**Calculated surface energy and minimum direct gap for films with (0001) faces that contain oxygen**

The table below lists the surface energy and minimum direct gap of 7 films with (0001) faces that contain oxygen, all calculated with PBE in SIESTA.

```json
[
  {"crystal": "Sc2O3(0001)", "crystal structure": "P-3m1", "film": "11.1 Å", "surface energy (J/m²)": 0.5, "minimum direct gap (eV)": 3.9},
  {"crystal": "YOF(0001)", "crystal structure": "R-3m", "film": "12.5 Å", "surface energy (J/m²)": 1.0, "minimum direct gap (eV)": 4.6},
  {"crystal": "Y2O3(0001)", "crystal structure": "R-3c", "film": "5.1 Å", "surface energy (J/m²)": 1.3, "minimum direct gap (eV)": 2.9},
  {"crystal": "SiO2(0001)", "crystal structure": "P3_121", "film": "12.7 Å", "surface energy (J/m²)": 2.3, "minimum direct gap (eV)": 3.8},
  {"crystal": "GaInO3(0001)", "crystal structure": "R-3", "film": "9.5 Å", "surface energy (J/m²)": 1.1, "minimum direct gap (eV)": 1.8},
  {"crystal": "Al2O3(0001)", "crystal structure": "R-3c", "film": "4.4 Å", "surface energy (J/m²)": 1.9, "minimum direct gap (eV)": 3.5},
  {"crystal": "Ga2O3(0001)", "crystal structure": "R-3c", "film": "6.8 Å", "surface energy (J/m²)": 0.9, "minimum direct gap (eV)": 2.9}
]
```

The minimum direct gap is largest for YOF(0001), at 4.6 eV, and smallest for GaInO3(0001), at 1.8 eV. Sorting the crystals by surface energy does not bring any order into the minimum direct gap.